The table lists the electron affinity, ionisation energy and minimum direct gap of 9 films with (11-20) faces, calculated with PBEsol in SIESTA.

| crystal | crystal structure | film | electron affinity (eV) | ionisation energy (eV) | minimum direct gap (eV) |
|---|---|---|---|---|---|
| CaZn2SbAs(11-20) | P3m1 | 8.5 Å | 3.13 | 4.03 | 0.904 |
| Zn4Se3S(11-20) | R3m | 5.9 Å | 3.43 | 5.71 | 2.461 |
| ZnGeO3(11-20) | R-3 | 10.0 Å | 5.40 | 7.27 | 1.870 |
| Cs2TiBr3Cl3(11-20) | R3m | 7.4 Å | 4.51 | 6.39 | 1.903 |
| Si2GeSn(11-20) | R3m | 8.2 Å, H-capped | 3.32 | 4.53 | 1.209 |
| ZnCdSeS(11-20) | R3m | 8.1 Å | 3.80 | 5.84 | 2.032 |
| ZnCdSe2(11-20) | R3m | 4.1 Å | 3.49 | 5.92 | 2.430 |
| Na2HCl(11-20) | R-3m | 7.4 Å | 0.92 | 4.56 | 3.667 |
| InSb(11-20) | wurtzite | 9.4 Å | 3.59 | 4.71 | 1.145 |

ZnGeO3(11-20) has the largest electron affinity in the table, 5.40 eV, and Na2HCl(11-20) the smallest, 0.92 eV. Crystals with a larger electron affinity mostly have a higher ionisation energy as well. The tendency does not hold for CaZn2SbAs(11-20) and Na2HCl(11-20). Although CaZn2SbAs(11-20) has the larger electron affinity, 3.13 eV against 0.92 eV, its ionisation energy of 4.03 eV is lower than the 4.56 eV of Na2HCl(11-20).